Using PET-OMat-S+D3(BJ) within UPET, we calculated the shear modulus and elastic constant C33 of 18 crystals that contain phosphorus. The results are collected in the table.

```
crystal       structure  shear modulus (GPa)  C33 (GPa)
Al2GaP3            P3m1                 48.5     170.30
Al3Ga3AsP5         P3m1                 45.0     175.15
TaNb2PO10           P-4                 44.9      88.50
Al5As2P3          I-4m2                 43.6     119.77
Al4GaInP6          P3m1                 43.3     162.63
Al2Ga4As3P3        P3m1                 42.7     162.03
Al2AsP              R3m                 42.5     155.58
AlGa4As3P2          R3m                 42.4     147.73
Ga4InAsP4           I-4                 42.3     112.83
Al4Ga2Sb4AsP       P3m1                 31.4     117.02
MgCdSn2P4           I-4                 28.6      82.40
CdP2             I4_122                 24.5     107.00
LuTlPI              R3m                 21.2      44.53
PF5                I4/m                 13.6     187.98
AlBP2             P-6m2                 12.4       9.05
Zn2PBr             P3m1                 12.0      39.61
Zn4P2IBr           P3m1                 11.7      39.14
BaPb2P2           P-3m1                  9.6      48.55
```

The elastic constant C33 ranges from 9.05 GPa for AlBP2 to 187.98 GPa for PF5. With some exceptions, the crystals with a higher elastic constant C33 also show a higher shear modulus.

One departure from the trend concerns PF5 and TaNb2PO10: the elastic constant C33 of PF5 is higher (187.98 GPa versus 88.50 GPa), yet its shear modulus (13.6 GPa) is lower than that of TaNb2PO10 (44.9 GPa). Averaged over the 7 crystals that contain gallium, the elastic constant C33 is 149.67 GPa. The other crystals average 83.83 GPa.